VASP calculations with SCAN give the net spin moment per atom and degree of spin polarisation near the Fermi level of the 10 crystals that contain antimony listed here. The underlying crystal structures were obtained by relaxation with PBEsol. Mean atomic masses derive from the chemical formulas, not from the calculations.

<table>
<tr><th>crystal</th><th>net moment per atom (μB)</th><th>mean atomic mass (u)</th><th>degree of spin polarisation (%)</th></tr>
<tr><td>CrSb2 (Pnnm)</td><td>1.00</td><td>99</td><td>31</td></tr>
<tr><td>VPb2SbO6 (Amm2)</td><td>0.17</td><td>68</td><td>83</td></tr>
<tr><td>Co3Ni3Sb2 (P4mm)</td><td>0.54</td><td>75</td><td>29</td></tr>
<tr><td>Fe3WSb4 (P2/m)</td><td>0.46</td><td>105</td><td>24</td></tr>
<tr><td>Mn2Pt2SnSb (R3m)</td><td>1.34</td><td>123</td><td>6</td></tr>
<tr><td>Pt2Re2SnSb (R3m)</td><td>0.46</td><td>167</td><td>5</td></tr>
<tr><td>La2CoCuSb4 (P-4m2)</td><td>0.24</td><td>111</td><td>7</td></tr>
<tr><td>CrSb (NiAs type)</td><td>1.51</td><td>87</td><td>55</td></tr>
<tr><td>Sr2VSbO6 (P4/mmm)</td><td>0.17</td><td>44</td><td>82</td></tr>
<tr><td>Cr2Pt2SnSb (R3m)</td><td>1.09</td><td>122</td><td>36</td></tr>
</table>

Crystals with a higher degree of spin polarisation near the Fermi level mostly have a lower mean atomic mass. Compared with Co3Ni3Sb2, Cr2Pt2SnSb has a higher degree of spin polarisation near the Fermi level, 36 % against 29 %, but a higher mean atomic mass, 122 u against 75 u. The mean degree of spin polarisation near the Fermi level is 16 % for the 3 crystals that contain platinum and 44 % for all others.

These calculations leave open whether all crystals can be made, and some are known only on paper.